Computed density, net spin moment per atom and mean nearest-neighbour distance of selected crystals that contain tungsten

This table gives density, net spin moment per atom and mean nearest-neighbour distance for 16 crystals that contain tungsten. None of these values are measured. They come from PBE calculations carried out in SIESTA 5.4.2. The mean atomic mass is included for reference. It is fixed by the formula, not computed.

\begin{tabular}{lrrrr}
\hline
crystal & density (g/cm³) & net moment per atom (μB) & mean atomic mass (u) & mean nearest-neighbour distance (Å) \\
\hline
CoNiW2 (P4/mmm) & 14.99 & 0.27 & 121.3 & 2.6115 \\
FeNiPtW (P4mm) & 14.97 & 0.84 & 123.4 & 2.6111 \\
FeW (Cmmm) & 14.24 & 0.00 & 119.8 & 2.6187 \\
Co3W (Cu3Au type) & 12.88 & 0.19 & 90.2 & 2.5423 \\
CrW3N4 (P3m1) & 11.74 & 0.24 & 82.4 & 1.9493 \\
VWO4 (Pmn2\_1) & 7.67 & 0.30 & 49.8 & 1.9348 \\
MnWO4 (Cmmm) & 7.41 & 0.74 & 50.5 & 1.9602 \\
MgCuW2O8 (P2) & 7.13 & 0.08 & 48.6 & 1.8950 \\
TiAl3CoW (Amm2) & 7.04 & 0.09 & 61.9 & 2.6786 \\
WMoO5 (Pmma) & 6.92 & 0.17 & 51.4 & 1.9051 \\
VWO5 (Pmma) & 6.58 & 0.12 & 45.0 & 1.8931 \\
Mn3WO8 (C2/m) & 6.37 & 0.31 & 39.7 & 1.9236 \\
V3WO8 (Pmmm) & 6.16 & 0.35 & 38.7 & 1.9434 \\
VWO5 (Amm2) & 5.85 & 0.12 & 45.0 & 1.8818 \\
CrWO6 (P4/mmm) & 5.24 & 0.03 & 41.5 & 1.8512 \\
NaCrWS4 (P2/m) & 4.56 & 0.24 & 55.3 & 2.4661 \\
\hline
\end{tabular}

Sorting the table by mean nearest-neighbour distance does not bring the net spin moment per atom into any recognizable order. MnWO4 and V3WO8 have nearly the same mean nearest-neighbour distance (1.9602 Å and 1.9434 Å) but clearly different net spin moments per atom: 0.74 μB and 0.35 μB.